The volume per atom, density and formation energy given here for 10 crystals of space group Pmm2 are calculated values (PBE, VASP).

```
crystal     volume per atom (Å³)  density (g/cm³)  formation energy (eV/atom)
Zr2HfVN4                  11.361             8.55                       -1.53
Al2Ga2PN3                 13.187             4.19                       -0.66
PtIr2RuSi8                15.674             7.99                       -0.44
Al3Ni3Ru2                 12.677             7.52                       -0.40
TiVCo2                    12.441             7.23                       -0.22
TiWGe2                    15.936             9.82                       -0.12
NiCu5Sn2                  14.291             8.92                       -0.02
RhRu11                    13.772            12.20                        0.00
InBBiP                    23.386             6.49                        0.21
GeSnPbC                   24.416             6.98                        0.79
```

Among the listed crystals, the volume per atom is largest for GeSnPbC (24.416 Å³) and smallest for Zr2HfVN4 (11.361 Å³). Crystals with a larger volume per atom tend to have a higher formation energy, although not without exception. Compared with TiVCo2, Al2Ga2PN3 has a larger volume per atom (13.187 Å³ against 12.441 Å³) and nevertheless a lower formation energy (-0.66 eV/atom against -0.22 eV/atom).